Calculated minimum direct gaps for crystals of space group P4/mmm

For 6 crystals of space group P4/mmm, we calculated the minimum direct gaps with PBEsol, using FLEUR. The results are collected in the following table. The crystal structures had been relaxed with PBE before these calculations. The column with the mean atomic mass needs no calculation, since the formula alone determines it. Keep in mind that calculations like these don't show whether all of these crystals can actually be made. Some of them exist only on paper.

| crystal | mean atomic mass (u) | minimum direct gap (eV) |
|---|---|---|
| Pb2SeS | 131 | 0.3 |
| CsRbSn2I6 | 122 | 0.4 |
| NbGaSn2O6 | 50 | 0.9 |
| CsPbBrCl2 | 98 | 1.8 |
| CaSn2PbO6 | 58 | 2.1 |
| Ca2TaInO6 | 47 | 2.7 |

Crystals with a larger minimum direct gap mostly have a lower mean atomic mass. CsPbBrCl2 and NbGaSn2O6 go against this tendency. With a minimum direct gap of 1.8 eV, CsPbBrCl2 is above NbGaSn2O6 (0.9 eV), while the mean atomic mass of CsPbBrCl2, 98 u, is higher than that of NbGaSn2O6, 50 u. The largest minimum direct gap in the table belongs to Ca2TaInO6, with 2.7 eV, and the smallest to Pb2SeS, with 0.3 eV. Splitting the table helps here: the 3 crystals that contain oxygen have an average minimum direct gap of 1.9 eV, the other crystals one of 0.8 eV.